## Distance to the site's neighbours, density of states near the Fermi level and change in volume per atom for point defects in crystals that contain carbon

The table lists distance to the site's neighbours, density of states near the Fermi level and change in volume per atom for 13 point defects in crystals that contain carbon, calculated with r2SCAN in VASP.

| crystal | crystal structure | defect | mean distance to neighbours (Å) | DOS within 0.4 eV of the Fermi level (states/eV per atom) | change in volume (%) |
|---|---|---|---|---|---|
| Hf4CN | Cmmm | 25% V | 2.05 | 0.505 | -8.145 |
| Sc2C | CdI2 type | O-doped, cell of 27 atoms | 2.29 | 0.780 | -1.974 |
| TaC | rock salt | 12.5% Al | 2.18 | 0.290 | -1.630 |
| HfTa2C3 | I4/mmm | Mo-doped, cell of 30 atoms | 2.25 | 0.288 | -1.101 |
| HfTi2C3 | P-3m1 | 25% W | 2.19 | 0.193 | -0.084 |
| Nb2SnC | P6_3/mmc | 12.5% O | 2.22 | 0.482 | -0.035 |
| TaNbCN | Pmm2 | 25% O | 2.28 | 0.431 | 0.119 |
| TaVC2 | P4/mmm | 25% W | 2.20 | 0.470 | 1.421 |
| Ta2W3CN4 | P-6m2 | 8.33% O | 2.36 | 0.333 | 1.526 |
| Si3Ge2C | Imm2 | 16.7% Ga, +1.6% biaxial strain in the (001) plane | 2.25 | 0.189 | 1.700 |
| Si5C | P-6m2 | Sn-doped, cell of 36 atoms | 2.47 | 0.131 | 1.841 |
| Hf4C3N | Pm-3m | 12.5% Y | 2.39 | 0.138 | 3.081 |
| Hf3CN2 | P6_322 | 25% Se | 2.53 | 0.213 | 10.537 |

By and large, the crystals with the larger distance to the site's neighbours are also those with the larger change in volume per atom. O-doped Sc2C and TaVC2 with 25% W break the pattern. The distance to the site's neighbours of O-doped Sc2C is larger (2.29 Å against 2.20 Å), but its change in volume per atom is smaller (-1.974 % against 1.421 %). The largest distance to the site's neighbours belongs to Hf3CN2 with 25% Se (2.53 Å), the smallest to Hf4CN with 25% V (2.05 Å).